The table below listed the shear modulus and density of 6 crystals that contain oxygen, all calculated with PBEsol in VASP.

| crystal | structure | shear modulus (GPa) | density (g/cm³) |
|---|---|---|---|
| Zr2SiGeO8 | I-4 | 96 | 5.630 |
| LiNbO3 | R3c | 67 | 4.673 |
| RbAlO2 | Fd-3m | 41 | 3.687 |
| BaZrP2O8 | P-3m1 | 41 | 3.844 |
| La2YCu3O6 | C2/m | 29 | 5.387 |
| CsRbO | half-Heusler | 6 | 4.751 |

In this table, the shear modulus and the density showed no clear relation to each other.